Calculated densities of states near the Fermi level of crystals of three elements

We calculate densities of states near the Fermi level for 12 crystals of three elements with RPBE, using Quantum ESPRESSO, and list them below. All structures were relaxed with PBEsol before these calculations. Unlike the other values, the mean atomic mass follows directly from the formula.

| crystal | structure | DOS within 0.2 eV of the Fermi level (states/eV per atom) | mean atomic mass (u) |
|---|---|---|---|
| Co4NiRu5 | P4/mmm | 1.57 | 80 |
| Co3Au3Ru2 | P4mm | 1.08 | 121 |
| LaRu3Si2 | P6/mmm | 0.91 | 83 |
| Ti3MoGe4 | R3 | 0.76 | 66 |
| NbVC2 | P-6m2 | 0.75 | 42 |
| CoNiCu2 | P4mm | 0.69 | 61 |
| Zr2RuC | P6_3/mmc | 0.68 | 74 |
| NbRuO4 | I-4m2 | 0.51 | 43 |
| NaYBi6 | P4/mmm | 0.48 | 171 |
| In3AgAu2 | P3m1 | 0.42 | 141 |
| ZrTi2N3 | P-3m1 | 0.36 | 38 |
| LaAl2Ge2 | P-3m1 | 0.36 | 68 |

The mean density of states near the Fermi level is 1.11 states/eV per atom for the 3 crystals that contain cobalt and 0.58 states/eV per atom for all others. Sorted by density of states near the Fermi level, the crystals show no clear pattern in mean atomic mass.